For 11 crystals of two elements I ran LAK calculations in VASP 6.6.1 to get the Fermi velocity and density of states near the Fermi level. The values are in the table. Geometries: relaxed earlier with PBE, then kept fixed for these calculations. The mean atomic mass is not a result of the calculations. It follows from the formula.

```
crystal,structure,mean Fermi velocity (×10⁵ m/s),mean atomic mass (u),DOS within 0.2 eV of the Fermi level (states/eV per atom)
AuSn,NiAs type,11.872,157.84,0.309
CuIr,Cmmm,4.258,127.88,0.969
NiPt,WC type,3.863,126.89,0.844
WAs2,I4/mmm,4.806,111.23,0.738
VAg3,Cu3Au type,4.390,93.64,0.374
CoAg,P-3m1,5.040,83.40,0.563
CoPd,P-3m1,4.216,82.68,0.704
CoPd,WC type,3.366,82.68,0.944
FeNi2,I4/mmm,4.702,57.74,0.628
NbN,rock salt,8.449,53.46,0.474
SiGe,NiAs type,12.226,50.36,0.321
```

On the whole the density of states near the Fermi level falls as the Fermi velocity rises, with some exceptions. CuIr and NiPt do not fit the trend: Fermi velocity 4.258 ×10⁵ m/s against 3.863 ×10⁵ m/s, yet density of states near the Fermi level 0.969 states/eV per atom against 0.844 states/eV per atom, so the density of states near the Fermi level of CuIr is higher. The Fermi velocity hardly separates CuIr from CoPd (P-3m1) (4.258 ×10⁵ m/s against 4.216 ×10⁵ m/s), while the density of states near the Fermi level does: 0.969 states/eV per atom against 0.704 states/eV per atom. The density of states near the Fermi level runs from 0.309 states/eV per atom for AuSn up to 0.969 states/eV per atom for CuIr.